This table holds gap between filled and empty levels and defect formation energy of 13 point defects in crystals that contain carbon. Each value is a PBEsol result from GPAW.

```json
[
  {"crystal": "C", "crystal structure": "P6_3/mmc", "defect": "C vacancy, cell of 47 atoms", "gap between filled and empty levels (eV)": 0.000, "defect formation energy (eV)": 6.8},
  {"crystal": "Si2PbC3", "crystal structure": "P3m1", "defect": "C vacancy (site 4 of 6), cell of 35 atoms", "gap between filled and empty levels (eV)": 0.000, "defect formation energy (eV)": 3.5},
  {"crystal": "Si4SnC5", "crystal structure": "R3m", "defect": "H interstitial, cell of 41 atoms", "gap between filled and empty levels (eV)": 0.000, "defect formation energy (eV)": 1.8},
  {"crystal": "VAlC2", "crystal structure": "R3m", "defect": "H interstitial, cell of 29 atoms", "gap between filled and empty levels (eV)": 0.000, "defect formation energy (eV)": 0.1},
  {"crystal": "Si4GeC3", "crystal structure": "P6_3mc", "defect": "Si-on-C antisite, cell of 32 atoms", "gap between filled and empty levels (eV)": 0.000, "defect formation energy (eV)": 1.7},
  {"crystal": "Si5C3", "crystal structure": "P-43m", "defect": "C-on-Si antisite (next to 4 Si), cell of 32 atoms", "gap between filled and empty levels (eV)": 0.000, "defect formation energy (eV)": -3.2},
  {"crystal": "Si7Sn2C", "crystal structure": "Cm", "defect": "C-on-Sn antisite (site 1 of 2), cell of 30 atoms", "gap between filled and empty levels (eV)": 0.049, "defect formation energy (eV)": 0.9},
  {"crystal": "In2CS", "crystal structure": "R3m", "defect": "O interstitial, cell of 29 atoms", "gap between filled and empty levels (eV)": 0.052, "defect formation energy (eV)": -0.5},
  {"crystal": "Si6Ge5C", "crystal structure": "Cm", "defect": "He interstitial, cell of 37 atoms", "gap between filled and empty levels (eV)": 0.114, "defect formation energy (eV)": 1.1},
  {"crystal": "SiC", "crystal structure": "Cmc2_1", "defect": "Si vacancy (site 1 of 2), +2% biaxial strain in the (11-20) plane, cell of 31 atoms", "gap between filled and empty levels (eV)": 0.367, "defect formation energy (eV)": 6.6},
  {"crystal": "Si3Sn2C5", "crystal structure": "R3m", "defect": "C-on-Si antisite (site 2 of 3), cell of 30 atoms", "gap between filled and empty levels (eV)": 0.675, "defect formation energy (eV)": 4.6},
  {"crystal": "HfSiC2", "crystal structure": "R3m", "defect": "Si-on-Hf antisite, cell of 28 atoms", "gap between filled and empty levels (eV)": 1.221, "defect formation energy (eV)": 0.0},
  {"crystal": "SiC3", "crystal structure": "R3m", "defect": "C-on-Si antisite, −0.75% biaxial strain in the (0001) plane, cell of 28 atoms", "gap between filled and empty levels (eV)": 1.466, "defect formation energy (eV)": -0.5}
]
```

6.8 eV for the C vacancy in C is the highest defect formation energy listed. The lowest is -3.2 eV, for the C-on-Si antisite in Si5C3. Here the gap between filled and empty levels varies without a clear connection to the defect formation energy.

Neutral defects only. Exchanged atoms come from or go to the pure elements.